Poisson's ratio and mean nearest-neighbour distance of crystals that contain tellurium

Listed below are 11 crystals that contain tellurium with their Poisson's ratio and mean nearest-neighbour distance, all calculated in CP2K 2026.2 with LDA.

```
crystal              Poisson's ratio  mean nearest-neighbour distance (Å)
GeSnTe2 (P4/mmm)               0.207                                 3.04
Ca2TeSe (P4/mmm)               0.227                                 3.02
SnPb3Te4 (Cmmm)                0.230                                 3.15
Bi2Sb4Te3Se6 (C2/m)            0.247                                 2.87
Y2Ge2Te5 (P-3m1)               0.249                                 2.94
Sn4TeSe2S (Pmmm)               0.291                                 2.91
GaTe (rock salt)               0.307                                 2.89
CuTe (rock salt)               0.352                                 2.69
Cd4Te2SeS (Pm)                 0.366                                 2.61
Hg2TeSe (R3m)                  0.373                                 2.67
Hg2TeS (R3m)                   0.384                                 2.59
```

Crystals with a higher Poisson's ratio tend to have a smaller mean nearest-neighbour distance, though not in every case. Compared with Bi2Sb4Te3Se6, Sn4TeSe2S has the higher Poisson's ratio (0.291 against 0.247) and still the larger mean nearest-neighbour distance (2.91 Å against 2.87 Å).